## Crystals of four elements: computed maximum atomic spin moments

Below are the maximum atomic spin moments of 9 crystals of four elements. These were computed, not measured. We used PBE as run in VASP 6.6.1. The geometries came from an earlier relaxation with PBEsol. We did not calculate the mean atomic mass. We read it off the chemical formula.

```
crystal	mean atomic mass (u)	max. spin moment of an atom (μB)
La2TiNiO6 (Fm-3m)	48.0	1.518
Hf2Nb2CrN5 (I4/mmm)	66.5	2.512
Ba3Mn2RuO9 (R3m)	51.1	2.506
ZrTi5CrN7 (I4mm)	34.3	2.234
FeRuCS (Pmn2_1)	50.2	0.729
Ti2NbVS8 (P2/m)	41.3	1.061
Ti6NbCo16Mo (I-42m)	59.1	0.316
Ti2FeSeS2 (C2)	49.1	2.466
Ti2Cr2MoN5 (R3m)	36.6	2.550
```

Ti2Cr2MoN5 had the largest maximum atomic spin moment in the table, 2.550 μB. Ti6NbCo16Mo had the smallest, 0.316 μB. Knowing the mean atomic mass did not help to predict the maximum atomic spin moment here. The two were not clearly related.